Single layers that contain sulfur and their calculated ionisation energy, band gap and electron affinity

The ionisation energy, band gap and electron affinity of the 8 single layers that contain sulfur in the following table are calculated values, obtained with HSE06@PBE as implemented in GPAW. Before these calculations, all structures were relaxed with PBEsol.

| crystal | ionisation energy (eV) | band gap (eV) | electron affinity (eV) |
|---|---|---|---|
| MgAl2S4 | 6.0 | 3.182 | 2.8 |
| Ga3Se2S | 6.4 | 3.084 | 3.3 |
| CaAl2S4 | 6.0 | 2.861 | 3.2 |
| BeAl2S4 | 5.8 | 2.769 | 3.0 |
| GaBiS3 | 6.4 | 2.497 | 4.0 |
| GeSnS4 | 7.0 | 1.748 | 5.3 |
| Bi4Sb2S9 | 6.3 | 1.251 | 5.0 |
| GeSnSe2S2 | 6.4 | 1.036 | 5.4 |

Among the entries, GeSnS4 has the highest ionisation energy at 7.0 eV, while BeAl2S4 has the lowest, at 5.8 eV. There is a general tendency for the ionisation energy to be higher in crystals whose electron affinity is larger. This is not without exceptions. Bi4Sb2S9, whose electron affinity of 5.0 eV is larger than that of Ga3Se2S (3.3 eV), has an ionisation energy of 6.3 eV, which is lower than the 6.4 eV of Ga3Se2S. Averaged over the 3 entries that contain aluminium, the ionisation energy is 5.9 eV, compared with 6.5 eV for the rest.